The band gaps given here for 8 crystals of three elements were obtained by calculation, using PBEsol as implemented in Quantum ESPRESSO. Please keep in mind that the mean atomic mass follows from the formula alone and did not come out of the calculations.

<table>
<tr><th>crystal</th><th>structure</th><th>mean atomic mass (u)</th><th>band gap (eV)</th></tr>
<tr><td>MgTiO3</td><td>R3m</td><td>24</td><td>2.3</td></tr>
<tr><td>MgZnO2</td><td>Amm2</td><td>30</td><td>1.8</td></tr>
<tr><td>NbCuO3</td><td>C2/m</td><td>41</td><td>1.1</td></tr>
<tr><td>Al3In2P5</td><td>R3m</td><td>47</td><td>1.0</td></tr>
<tr><td>Mg2Cd3O5</td><td>R3m</td><td>47</td><td>0.3</td></tr>
<tr><td>VWO4</td><td>I-4m2</td><td>50</td><td>0.0</td></tr>
<tr><td>CaCd2As2</td><td>P-3m1</td><td>83</td><td>0.2</td></tr>
<tr><td>NiRhRu2</td><td>Pmmm</td><td>91</td><td>0.0</td></tr>
</table>

There is a tendency, with some exceptions, for the mean atomic mass to be lower in crystals where the band gap is larger. Not every pair follows the trend. CaCd2As2, whose band gap is larger than that of VWO4 (0.2 eV versus 0.0 eV), has a mean atomic mass of 83 u, which is higher than the 50 u found for VWO4. Among the crystals, 3 contain magnesium. Their mean band gap is 1.5 eV, compared with 0.5 eV for the others.